Calculation setup: MACE-MPA-0, code MACE. The table gives mean nearest-neighbour distance and elastic constant C13 for 11 crystals of space group P6_3/mmc. The mean atomic mass is not a calculated result. It follows directly from the formula.

```
crystal   mean nearest-neighbour distance (Å)  mean atomic mass (u)  C13 (GPa)
InCuO2                                   1.95                    53       83.6
Hf4Al3C6                                 2.16                    67      127.3
Zr3C2                                    2.28                    60       60.1
Zr2CrN                                   2.43                    62       20.0
Li2AuP                                   2.53                    60       17.4
Cu3Ir                                    2.60                    96      105.3
BaAl2P2                                  2.61                    51       42.5
ScAuSn                                   2.87                   120       58.7
Li9Pb4                                   2.87                    69        7.4
KPbAs                                    3.17                   107        8.1
RbBiTe2                                  3.32                   137       11.5
```

In most cases, the crystal with the larger mean nearest-neighbour distance has the lower elastic constant C13. Compare ScAuSn with Li2AuP: mean nearest-neighbour distance 2.87 Å against 2.53 Å, so ScAuSn has the larger mean nearest-neighbour distance. Its elastic constant C13, 58.7 GPa, is still higher than the 17.4 GPa of Li2AuP. Another case of this kind concerns Cu3Ir and Zr3C2. Of the two, Cu3Ir has the larger mean nearest-neighbour distance, 2.60 Å as opposed to 2.28 Å, whereas its elastic constant C13 is higher: 105.3 GPa against 60.1 GPa for Zr3C2. With mean nearest-neighbour distance at 2.60 Å and 2.61 Å, Cu3Ir and BaAl2P2 are almost equal there, yet their elastic constant C13 differs: 105.3 GPa against 42.5 GPa.